# Maximum zone-centre phonon frequency without LO shift, shear modulus and Grüneisen parameter of crystals that contain yttrium

Calculated values of the maximum zone-centre phonon frequency without LO shift, shear modulus and Grüneisen parameter are reported for 11 crystals that contain yttrium. VASP 6.6.1 was used throughout, with PBEsol as the method.

| crystal | structure | max. phonon at Γ, no LO shift (cm⁻¹) | shear modulus (GPa) | Grüneisen parameter at 300 K |
|---|---|---|---|---|
| YRu2Si2 | I4/mmm | 402.8 | 83.0 | 1.4 |
| YTaSe4 | P2/c | 263.8 | 19.3 | 1.0 |
| YScN2 | P3m1 | 546.8 | 50.9 | 1.1 |
| YRu2P2 | I4/mmm | 433.6 | 108.7 | 1.8 |
| YTaO4 | P2/c | 802.7 | 74.4 | 1.3 |
| YSc2N3 | I4/mmm | 587.7 | 145.9 | 2.0 |
| YAg2 | I4/mmm | 176.2 | 33.2 | 1.9 |
| YRu2Ge2 | I4/mmm | 295.8 | 61.9 | 1.5 |
| YTaS4 | P2/c | 427.1 | 29.7 | 1.0 |
| YNiSb | half-Heusler | 202.4 | 61.9 | 1.7 |
| Y2ScInN4 | P4mm | 605.0 | 89.0 | 2.0 |

In most cases, the Grüneisen parameter is larger where the shear modulus is higher. This tendency does not hold for YRu2Si2 and YAg2. Although YRu2Si2 has the higher shear modulus of the two (83.0 GPa against 33.2 GPa), its Grüneisen parameter, 1.4, is smaller than that of YAg2, 1.9. For the 3 crystals that contain tantalum, the Grüneisen parameter averages 1.1, against 1.7 for all other entries.